Computed effective electron mass and mean nearest-neighbour distance of crystals that contain bismuth

The effective electron mass and mean nearest-neighbour distance shown here for 10 crystals that contain bismuth were obtained by calculation, with PBE+D3(BJ) as the method and VASP as the program. The mean atomic mass is not a calculated result. It follows directly from the formula.

```
crystal      structure  mean atomic mass (u)  electron mass (mₑ)  mean nearest-neighbour distance (Å)
Bi3SbBr4O4        I4mm                 94.36                 0.4                                2.558
Ba3Na3BiP2         P-6                 83.54                 0.2                                3.161
ScBi2SbS6          R3m                 77.70                 0.3                                2.680
Sc2Bi2Te3S3         Cm                 98.69                 0.5                                2.721
Y2Bi2Te3Se3         Cm                121.55                 0.2                                2.923
BiSb3Br4O4        I4mm                 79.82                 0.4                                2.530
Cd3Bi2S2Cl8       C2/m                 73.53                 0.8                                2.616
KYTaBiO6          P4mm                 61.39                 0.5                                2.164
Al2BiPO8          P222                 35.16                 0.9                                1.736
BiAsF10           P4/m                 39.49                 1.2                                1.897
```

If we compare the effective electron mass with the mean nearest-neighbour distance, the one generally rises as the other falls, though not in every case. Sc2Bi2Te3S3 does not fit this tendency: its effective electron mass is larger than that of Bi3SbBr4O4 (0.5 mₑ against 0.4 mₑ), yet its mean nearest-neighbour distance is larger (2.721 Å against 2.558 Å).